### Computed electron affinity and mean nearest-neighbour distance for films with (010) faces

For 6 films with (010) faces, the electron affinity and mean nearest-neighbour distance come from calculations with r2SCAN in VASP. The table collects them.

```
crystal,crystal structure,film,electron affinity (eV),mean nearest-neighbour distance (Å)
RbK2Cl3(010),Immm,6.4 Å,0.783,3.146
Al2InBi2As(010),Cm,4.5 Å,3.472,2.554
Al2GaInN4(010),Cm,6.5 Å,3.749,1.872
YAl2GaN4(010),C2/m,7.7 Å,4.122,2.002
HfMoO5(010),Cm,5.7 Å,4.546,1.825
TiO2(010),Pbca,9.2 Å,5.261,1.855
```

The mean nearest-neighbour distance and the electron affinity tend to move in opposite directions. A larger mean nearest-neighbour distance usually comes with a smaller electron affinity. YAl2GaN4(010) and Al2GaInN4(010) go against this. YAl2GaN4(010) has a larger mean nearest-neighbour distance (2.002 Å against 1.872 Å), yet its electron affinity is larger (4.122 eV against 3.749 eV). RbK2Cl3(010) has the largest mean nearest-neighbour distance in the table, 3.146 Å. HfMoO5(010) has the smallest, 1.825 Å.